For 11 crystals of four elements we tabulate the effective electron mass and effective hole mass. These are computed results, obtained with r2SCAN using GPAW. Before these calculations, the structures were relaxed using PBEsol, which is not the method used for the values here. The mean atomic mass is simply read off from the formula of each crystal, not obtained from the calculations.

| crystal | mean atomic mass (u) | electron mass (mₑ) | hole mass (mₑ) |
|---|---|---|---|
| Sr2HfSnO6 (P4/m) | 56.84 | 0.467 | 1.2 |
| ZrHfPb2O6 (P4mm) | 78.01 | 0.325 | 0.6 |
| CsTiTlCl6 (P3m1) | 66.43 | 2.443 | 1.8 |
| SrLi4Se2Br2 (P4/mmm) | 48.13 | 0.649 | 0.9 |
| LuAl2InO6 (R3) | 43.97 | 0.395 | 2.3 |
| Al2GaIn3P6 (P3m1) | 54.50 | 0.166 | 0.3 |
| YScAlN3 (P3m1) | 33.81 | 0.309 | 0.4 |
| Cs2TeBr3Cl3 (Fmm2) | 82.16 | 0.514 | 1.5 |
| CsLiTa2O6 (R3m) | 59.77 | 0.728 | 1.6 |
| AlGaInN3 (P3m1) | 42.26 | 0.190 | 0.6 |
| Al3InAs2P2 (Fmm2) | 50.94 | 0.319 | 0.3 |

As a general trend, a crystal with a larger effective hole mass tends to have a larger effective electron mass too. The trend does not hold for LuAl2InO6 and SrLi4Se2Br2. Although the effective hole mass of LuAl2InO6 is larger (2.3 mₑ against 0.9 mₑ), its effective electron mass of 0.395 mₑ is smaller than the 0.649 mₑ of SrLi4Se2Br2. The largest effective electron mass in the table belongs to CsTiTlCl6, at 2.443 mₑ, and the smallest to Al2GaIn3P6, at 0.166 mₑ.